The following table gives the gap between filled and empty levels and substitution energy of 14 tellurium-doped crystals. The values are results of rVV10 calculations carried out in the unnamed code.

```
crystal,crystal structure,defect,gap between filled and empty levels (eV),substitution energy (eV)
InSe,P6_3/mmc,"Te-doped, cell of 32 atoms",0.00,0.47
Bi4Se3,R-3m,"Te-doped, cell of 28 atoms",0.00,0.27
WS2,P6_3/mmc,"Te-doped, cell of 24 atoms",0.02,5.93
GeS2,P4_2/nmc,"Te-doped, cell of 24 atoms",0.03,0.96
HfTiSe2S2,P3m1,"Te-doped, cell of 24 atoms",0.04,1.63
Pb3I5Br,P3m1,"Te-doped, cell of 36 atoms",0.05,2.10
Bi2Se3,R-3m,"Te-doped, cell of 35 atoms",0.16,0.52
GeSe,Pnma,"Te-doped, cell of 32 atoms",0.34,1.43
Ga3Se2S,P3m1,"Te-doped, cell of 36 atoms",0.35,0.65
Al3Ga5Se4S4,P3m1,"Te-doped, cell of 48 atoms",0.54,1.34
InSbS,C2/m,"Te-doped, cell of 36 atoms",0.68,0.72
SnS2,P6_3mc,"Te-doped, cell of 54 atoms",0.77,1.41
SiS2,CdI2 type,"Te-doped, cell of 72 atoms",0.93,1.67
GaS,P6_3/mmc,"Te-doped, cell of 32 atoms",0.97,1.18
```

The gap between filled and empty levels and the substitution energy show no evident connection here. A mean gap between filled and empty levels of 0.48 eV is found for the 9 crystals that contain sulfur, and of 0.11 eV for the rest.